## Data: elastic constant C33, Young's modulus and elastic constant C44 of crystals of space group P4_2/mmc

For each of 8 crystals of space group P4_2/mmc, the table gives elastic constant C33, Young's modulus and elastic constant C44. These are PET-OMat-S results obtained with UPET 0.3.1.

```
crystal	C33 (GPa)	Young's modulus (GPa)	C44 (GPa)
LiCuS	111	85	38.4
PdO	310	110	34.0
PtSe	228	73	24.6
CuO	342	68	12.3
NiS	225	65	11.3
PdSe	161	35	8.9
NiSe	184	47	8.1
SnSe	128	20	4.3
```

Young's modulus: maximum 110 GPa (PdO), minimum 20 GPa (SnSe). Young's modulus and elastic constant C44 tend to rise together: where Young's modulus is higher, elastic constant C44 is mostly higher. PdO and LiCuS depart from this. The Young's modulus of PdO is higher (110 GPa against 85 GPa), but its elastic constant C44 is lower (34.0 GPa against 38.4 GPa). Down one group, with the other element fixed, the Young's modulus does not change in one direction: NiSe 47 GPa, PdSe 35 GPa, PtSe 73 GPa. Mean Young's modulus: 44 GPa for the 4 crystals that contain selenium, 82 GPa for the rest.